For 11 crystals of space group P2_1/m that contain sulfur, the density, lattice parameter a, formation energy and band gap were calculated with LDA. The calculations were done in SIESTA. The table shows the results.

| crystal | density (g/cm³) | a (Å) | formation energy (eV/atom) | band gap (eV) |
|---|---|---|---|---|
| MoSnS4 | 4.94 | 6.016 | -0.68 | 0.000 |
| WSnS4 | 6.17 | 5.968 | -0.63 | 0.000 |
| TiSeS | 4.68 | 5.668 | -1.45 | 0.000 |
| GeSeS | 5.06 | 5.665 | -0.32 | 0.000 |
| SnSeS | 5.53 | 5.644 | -0.49 | 0.349 |
| ZrTe2S | 6.40 | 5.441 | -0.99 | 0.000 |
| HfS3 | 5.99 | 4.981 | -1.51 | 0.762 |
| PtSeS | 9.26 | 4.756 | -0.46 | 0.000 |
| BaSO3 | 4.80 | 4.557 | -2.68 | 4.096 |
| PbSO3 | 6.95 | 4.427 | -1.69 | 3.361 |
| In2SeS | 6.07 | 4.213 | -0.61 | 0.244 |

Of all crystals in the table, MoSnS4 has the largest lattice parameter a, at 6.016 Å. In2SeS has the smallest lattice parameter a, at 4.213 Å. The columns for lattice parameter a and band gap show a trend. The band gap mostly decreases as the lattice parameter a increases. One exception can be seen when SnSeS is compared with PtSeS. SnSeS has the larger lattice parameter a, 5.644 Å against 4.756 Å. But its band gap is larger, 0.349 eV against 0.000 eV. Another case is HfS3 compared with In2SeS. Here HfS3 has 4.981 Å for the lattice parameter a and In2SeS has 4.213 Å. For the band gap, the value of HfS3 is 0.762 eV and that of In2SeS is 0.244 eV. This means that HfS3 has the larger lattice parameter a but a larger band gap. A mean lattice parameter a of 5.876 Å is found for the 3 crystals that contain tin. The remaining crystals give a mean of 4.963 Å.